## Crystals that contain oxygen: density, band gap and mean nearest-neighbour distance

Below are density, band gap and mean nearest-neighbour distance of 6 crystals that contain oxygen, calculated with ωB97X using VASP.

```json
[
  {"crystal": "Li2O", "structure": "rutile", "density (g/cm³)": 1.741, "band gap (eV)": 10.029, "mean nearest-neighbour distance (Å)": 1.90},
  {"crystal": "K2O", "structure": "rutile", "density (g/cm³)": 2.011, "band gap (eV)": 6.204, "mean nearest-neighbour distance (Å)": 2.67},
  {"crystal": "InAgO2", "structure": "R-3m", "density (g/cm³)": 7.050, "band gap (eV)": 6.489, "mean nearest-neighbour distance (Å)": 2.12},
  {"crystal": "KInO2", "structure": "R-3m", "density (g/cm³)": 4.568, "band gap (eV)": 6.668, "mean nearest-neighbour distance (Å)": 2.26},
  {"crystal": "Na2O", "structure": "rutile", "density (g/cm³)": 2.055, "band gap (eV)": 7.010, "mean nearest-neighbour distance (Å)": 2.29},
  {"crystal": "Rb2O", "structure": "rutile", "density (g/cm³)": 3.417, "band gap (eV)": 5.542, "mean nearest-neighbour distance (Å)": 2.81}
]
```

- Li2O has the largest band gap (10.029 eV), Rb2O the smallest (5.542 eV).
- The band gap and the mean nearest-neighbour distance tend to move in opposite directions: larger band gap, smaller mean nearest-neighbour distance.
- Na2O and InAgO2 go against this: Na2O has the larger band gap (7.010 eV vs 6.489 eV), yet its mean nearest-neighbour distance is larger (2.29 Å vs 2.12 Å).
- Li2O 10.029 eV, Na2O 7.010 eV, K2O 6.204 eV, Rb2O 5.542 eV: the band gap decreases at each step down the group.